Computed minimum direct gap, effective electron mass and mean nearest-neighbour distance of single layers

We compute the minimum direct gap, effective electron mass and mean nearest-neighbour distance of 11 single layers with PBEsol, using CP2K 2026.2, and collect the results in the table.

| crystal | minimum direct gap (eV) | electron mass (mₑ) | mean nearest-neighbour distance (Å) |
|---|---|---|---|
| Sn2BiPCl2 | 0.340 | 0.09 | 2.479 |
| Sn2PNCl2 | 0.652 | 0.17 | 2.265 |
| Sn2SbPCl2 | 0.759 | 0.12 | 2.467 |
| BiSbTe3 | 1.034 | 0.09 | 3.053 |
| BiSbSe3 | 1.057 | 0.11 | 2.842 |
| Sn2AsPCl2 | 1.488 | 0.11 | 2.437 |
| InTe | 1.641 | 0.32 | 2.827 |
| HgI2 | 1.841 | 0.47 | 2.834 |
| HgBr2 | 2.103 | 0.58 | 2.651 |
| HgCl2 | 2.459 | 0.70 | 2.520 |
| GaS | 2.735 | 0.51 | 2.337 |

The table places GaS at the top in minimum direct gap, with 2.735 eV, and Sn2BiPCl2 at the bottom, with 0.340 eV. A larger minimum direct gap tends to go with a larger effective electron mass in this set. An exception is BiSbSe3, whose minimum direct gap of 1.057 eV is larger than that of Sn2PNCl2 (0.652 eV), while its effective electron mass, 0.11 mₑ, is smaller than that of Sn2PNCl2, 0.17 mₑ. The 4 crystals that contain tin have a mean minimum direct gap of 0.810 eV, the others one of 1.839 eV.